### Calculated formation energy and volume per atom for crystals of space group P-62c

Below you'll find 17 crystals of space group P-62c with their formation energy and volume per atom. These are calculated values. The method was PBEsol, run in VASP 6.6.1.

| crystal | formation energy (eV/atom) | volume per atom (Å³) |
|---|---|---|
| BaBe3O4 | -2.79 | 10.80 |
| Zr6AlCoSb | -0.48 | 20.13 |
| V2WP3 | -0.80 | 13.43 |
| W2MoN3 | -0.39 | 10.04 |
| CaBe3O4 | -2.82 | 9.76 |
| Pd6Si2Ge | -0.71 | 14.15 |
| TiTaNbN3 | -1.50 | 10.85 |
| BaAlGaBr2O3 | -2.18 | 18.61 |
| Ca3Ag3As2P | -0.81 | 20.14 |
| BaAlGaO3F2 | -2.96 | 12.99 |
| TaW2N3 | -0.67 | 10.23 |
| V2WC3 | -0.17 | 9.48 |
| BaAlGaH2O3 | -1.80 | 12.72 |
| BaAlPO3F2 | -2.52 | 14.20 |
| Ta2NbP3 | -0.42 | 17.55 |
| BaAlAsO3F2 | -2.53 | 14.05 |
| Ta2NbN3 | -1.37 | 11.24 |

Ca3Ag3As2P has the largest volume per atom in the table, at 20.14 Å³. V2WC3 has the smallest, at 9.48 Å³. There is no clear link between volume per atom and formation energy among these crystals. The 4 crystals that contain nitrogen have a mean volume per atom of 10.59 Å³. The others average 14.46 Å³. Pd6Si2Ge has a volume per atom of 14.15 Å³ and BaAlAsO3F2 one of 14.05 Å³, nearly the same. The formation energy is -0.71 eV/atom for Pd6Si2Ge but -2.53 eV/atom for BaAlAsO3F2.